For 6 crystals that contain selenium, the formation energy and maximum zone-centre phonon frequency without LO shift given below were obtained from r2SCAN+D3(BJ) calculations performed with VASP.

| crystal | structure | formation energy (eV/atom) | max. phonon at Γ, no LO shift (cm⁻¹) |
|---|---|---|---|
| HgSe | P3_221 | −0.24 | 221.7 |
| As2Te2Se | R-3m | −0.05 | 226.4 |
| Mo2TeSeS2 | P3m1 | −0.74 | 434.8 |
| GaSe | P-6m2 | −0.68 | 310.3 |
| InSe | R3m | −0.66 | 228.9 |
| InSe | P-6m2 | −0.66 | 229.1 |

Among the crystals considered, As2Te2Se has the highest formation energy (−0.05 eV/atom) and Mo2TeSeS2 the lowest (−0.74 eV/atom). The data indicate an inverse tendency: where the formation energy is higher, the maximum zone-centre phonon frequency without LO shift is mostly lower. One departure from the trend involves As2Te2Se and HgSe: As2Te2Se has the higher formation energy of the two (−0.05 eV/atom versus −0.24 eV/atom) but the higher maximum zone-centre phonon frequency without LO shift (226.4 cm⁻¹ versus 221.7 cm⁻¹).